### Effective hole mass, density, band gap and lattice parameter a of crystals of space group P3 that contain oxygen

So what's in the table: 9 crystals of space group P3 that contain oxygen, with effective hole mass, density, band gap and lattice parameter a for each, worked out using PBE in CP2K 2026.2.

| crystal | hole mass (mₑ) | density (g/cm³) | band gap (eV) | a (Å) |
|---|---|---|---|---|
| Si2GeCO8 | 1.94 | 2.7 | 3.9 | 4.79 |
| Si2SnCO8 | 2.29 | 2.9 | 2.5 | 4.93 |
| TiSi2CO8 | 1.90 | 2.2 | 3.6 | 5.02 |
| SiGe3O8 | 2.24 | 3.0 | 3.3 | 5.15 |
| Si2GePbO8 | 2.74 | 3.4 | 1.7 | 5.26 |
| SiGe2SnO8 | 2.48 | 3.1 | 2.7 | 5.27 |
| HfSiGe2O8 | 2.76 | 3.4 | 4.2 | 5.30 |
| HfSi2GeO8 | 2.38 | 3.2 | 4.3 | 5.32 |
| ZrSi2GeO8 | 2.54 | 2.5 | 4.3 | 5.32 |

If you split off the 3 crystals that contain carbon, their average lattice parameter a is 4.91 Å, compared with 5.27 Å for the others. There's a general trend here: the larger the effective hole mass, the larger the lattice parameter a, more or less. Si2GePbO8 and HfSi2GeO8 don't follow the trend. The effective hole mass of Si2GePbO8 is 2.74 mₑ, that of HfSi2GeO8 2.38 mₑ, yet Si2GePbO8 has the smaller lattice parameter a: 5.26 Å against 5.32 Å.

One thing to remember about PBE: it tends to overestimate volumes slightly, which pushes densities slightly down.